Below are the Fermi velocity, formation energy and mean nearest-neighbour distance of 12 crystals that contain zirconium, all calculated with r2SCAN using GPAW 26.7.0.

```
crystal           mean Fermi velocity (×10⁵ m/s)  formation energy (eV/atom)  mean nearest-neighbour distance (Å)
ZrC2 (P6/mmm)                              8.630                       0.663                               2.0638
ZrTaB2 (P4/mmm)                            8.144                      -0.587                               2.3637
ZrGa3 (I4/mmm)                             7.951                      -0.544                               2.7451
ZrNbC2 (P4/mmm)                            7.160                      -0.880                               2.2873
ZrMoC2 (P4/mmm)                            6.442                      -0.446                               2.2431
ZrCo (CsCl type)                           5.350                      -0.341                               2.7796
ZrPt (Cmcm)                                4.787                      -1.202                               2.7726
ZrSi (rock salt)                           4.665                      -0.767                               2.7002
ZrTiGe2 (P4/mmm)                           3.732                      -0.660                               2.6656
ZrCu (CsCl type)                           2.930                      -0.102                               2.8186
ZrAg (CsCl type)                           2.811                       0.048                               2.9676
CaZrPI (R3m)                               1.654                      -1.271                               2.7970
```

Crystals with a higher Fermi velocity mostly have a smaller mean nearest-neighbour distance. The tendency does not hold for ZrCo and ZrTiGe2. With 5.350 ×10⁵ m/s against 3.732 ×10⁵ m/s, ZrCo has the higher Fermi velocity, but its mean nearest-neighbour distance, 2.7796 Å, is larger than that of ZrTiGe2, 2.6656 Å.